### Crystals of three elements: densities of states near the Fermi level

The table below gives calculated densities of states near the Fermi level for 9 crystals of three elements, obtained with AM05 as implemented in VASP 6.6.1. The calculations use structures previously relaxed with a different method, PBE. Unlike the other columns, the mean atomic mass comes straight from the composition and involves no calculation of the crystal.

```
crystal   structure  mean atomic mass (u)  DOS within 0.2 eV of the Fermi level (states/eV per atom)
LaInBi       I4_1md                154.24                                                       0.53
LaInPb       I4_1md                153.64                                                       0.63
TaNb2P3       P-3m1                 76.61                                                       0.72
HfTiSi4        Amm2                 56.45                                                       0.24
TiTaAl4        Amm2                 56.12                                                       0.58
LiMnAs       P4/nmm                 45.60                                                       0.46
Zr3Ti2N5       C2/m                 43.94                                                       0.41
TiAl4Cu        Amm2                 36.56                                                       0.34
Si2GeC           Cm                 35.20                                                       0.13
```

The highest density of states near the Fermi level in the table belongs to TaNb2P3 (0.72 states/eV per atom), and the lowest to Si2GeC (0.13 states/eV per atom). In most cases, the entries with a higher mean atomic mass are also those with a higher density of states near the Fermi level. LaInBi and TaNb2P3 go against this tendency. The mean atomic mass of LaInBi is higher (154.24 u compared with 76.61 u), but its density of states near the Fermi level, at 0.53 states/eV per atom, is lower than the 0.72 states/eV per atom of TaNb2P3. HfTiSi4 and TiTaAl4 have nearly the same mean atomic mass (56.45 u and 56.12 u) but clearly different values of density of states near the Fermi level (0.24 states/eV per atom and 0.58 states/eV per atom).